For 10 single layers, the work function and density of states near the Fermi level were obtained from rev-vdW-DF2 calculations carried out with VASP, and the results are collected in the following table.

```
crystal	work function (eV)	DOS within 0.2 eV of the Fermi level (states/eV per atom)
GaCCl	6.1	0.1
PtTeSe	5.1	0.4
AlSb	4.4	0.5
VS2	6.1	0.5
FeBi2Se4	5.1	0.5
HfNbTe2Se2	4.9	0.6
CoPI	5.1	0.6
ReTeSe	4.5	0.7
IrO2	6.6	0.9
YCl	5.0	1.6
```

Knowing the work function of a crystal in the table gives little indication of its density of states near the Fermi level.